# Computed band gaps of selected crystals of space group P2_1/c

This table lists the band gaps of 18 crystals of space group P2_1/c, calculated with HSE06 in VASP 6.6.1. Before the present calculations, each structure was relaxed with PBEsol. Unlike the other columns, the mean atomic mass is obtained from the formula alone.

| crystal | mean atomic mass (u) | band gap (eV) |
|---|---|---|
| PdPtSe4 | 102.9 | 0.80 |
| NaBO2 | 16.4 | 5.96 |
| PbS2O5 | 43.9 | 5.11 |
| RuSbTe | 116.8 | 1.23 |
| CrInBr3 | 81.3 | 2.33 |
| GeTe2O6 | 47.1 | 5.06 |
| TiSnO4 | 38.4 | 3.46 |
| TiO2 | 26.6 | 3.77 |
| InCuBr3 | 83.6 | 0.00 |
| SiAs2O7 | 29.0 | 4.29 |
| ScAl2InO6 | 31.0 | 4.26 |
| PbSe2O5 | 55.6 | 4.24 |
| SiP2O7 | 20.2 | 7.33 |
| HfTaO4 | 70.6 | 0.00 |
| K2Cd2O3 | 50.1 | 1.91 |
| WO3 | 58.0 | 2.56 |
| PbTe2O5 | 67.8 | 3.77 |
| RhBi2 | 173.6 | 0.00 |

The band gap falls steadily down the group in the series PbS2O5 5.11 eV, PbSe2O5 4.24 eV, PbTe2O5 3.77 eV. Across the table, the mean atomic mass mostly falls as the band gap rises, though not in every case.

The tendency does not hold for GeTe2O6 and TiO2. Although the band gap of GeTe2O6 is larger (5.06 eV compared with 3.77 eV), its mean atomic mass, 47.1 u, is higher than that of TiO2, 26.6 u. RuSbTe and HfTaO4 also do not follow the tendency. The band gap of RuSbTe is 1.23 eV and that of HfTaO4 is 0.00 eV, so RuSbTe has the larger band gap. Its mean atomic mass, however, is 116.8 u, which is higher than the 70.6 u of HfTaO4. Averaged over the 13 crystals that contain oxygen, the band gap is 3.98 eV, while the remaining crystals average 0.87 eV.